Films that contain germanium: calculated mean nearest-neighbour distance and minimum direct gap

The following table summarizes the mean nearest-neighbour distance and minimum direct gap calculated for 12 films that contain germanium, where every calculation used PBEsol in GPAW 26.7.0.

| crystal | crystal structure | film | mean nearest-neighbour distance (Å) | minimum direct gap (eV) |
|---|---|---|---|---|
| Si2GeC(11-20) | P3m1 | 7.0 Å | 1.982 | 0.429 |
| Ge2PNO(010) | Cc | 6.2 Å | 1.913 | 1.301 |
| BeGeAs2(11-20) | P3m1 | 3.8 Å | 2.229 | 1.548 |
| ZrSiGe2O8(010) | Cmmm | 9.6 Å | 1.831 | 1.692 |
| GeSnTeSe(010) | Cm | 10.4 Å | 2.688 | 0.562 |
| GeO2(100) | P4_12_12 | 7.4 Å | 1.765 | 2.495 |
| Si2Ge5C(11-20) | P3m1 | 9.4 Å | 2.232 | 0.424 |
| NaGeNO(100) | Pca2_1 | 5.6 Å | 1.869 | 2.218 |
| GeSnO4(010) | P2_1/c | 7.0 Å | 1.896 | 1.848 |
| GeTe(11-20) | R3m | 6.2 Å | 2.669 | 0.567 |
| GeSnPCl(11-20) | R3m | 7.8 Å | 2.506 | 0.536 |
| MgGeSe3(11-20) | R3c | 13.2 Å | 2.411 | 0.561 |

The mean nearest-neighbour distance ranges from 1.765 Å for GeO2(100) to 2.688 Å for GeSnTeSe(010). A smaller mean nearest-neighbour distance is mostly found in crystals whose minimum direct gap is larger. For GeSnTeSe(010) and Si2Ge5C(11-20) the tendency does not hold. With 0.562 eV, the minimum direct gap of GeSnTeSe(010) is larger than the 0.424 eV of Si2Ge5C(11-20), yet its mean nearest-neighbour distance, 2.688 Å, is larger than 2.232 Å. An additional exception appears for GeTe(11-20) and Si2GeC(11-20), where the larger minimum direct gap belongs to GeTe(11-20) (0.567 eV, as opposed to 0.429 eV) even though the mean nearest-neighbour distance of GeTe(11-20) is larger (2.669 Å compared with 1.982 Å).